We calculated the minimum direct gaps of 9 crystals that contain fluorine. The method was evGW0@r2SCAN. The calculations ran in VASP 6.6.1. The atomic positions and cells had already been relaxed with HSE06. The column with the mean atomic mass needs no calculation. The formula determines it.

\begin{tabular}{lrrr}
\hline
crystal & structure & mean atomic mass (u) & minimum direct gap (eV) \\
\hline
CsCdF3 & cubic perovskite & 60.46 & 8.1 \\
TaTlF8 & Amm2 & 53.73 & 5.5 \\
RbCdF3 & cubic perovskite & 50.97 & 8.6 \\
TlSbF8 & Amm2 & 47.81 & 4.9 \\
Sc2In2P3F3 & C2 & 46.95 & 1.7 \\
NbTlF8 & Amm2 & 44.93 & 5.6 \\
KCdF3 & cubic perovskite & 41.70 & 8.8 \\
VTlF8 & Amm2 & 40.73 & 5.7 \\
NaCdF3 & cubic perovskite & 38.48 & 8.4 \\
\hline
\end{tabular}

- In this table the mean atomic mass and the minimum direct gap show no clear relation.
- Group the crystals by whether they contain cadmium. There are 4 that do, with a mean minimum direct gap of 8.5 eV. The others have a mean minimum direct gap of 4.7 eV.
- Look at NaCdF3 8.4 eV, KCdF3 8.8 eV, RbCdF3 8.6 eV, CsCdF3 8.1 eV. Going down the group, the minimum direct gap neither rises nor falls throughout.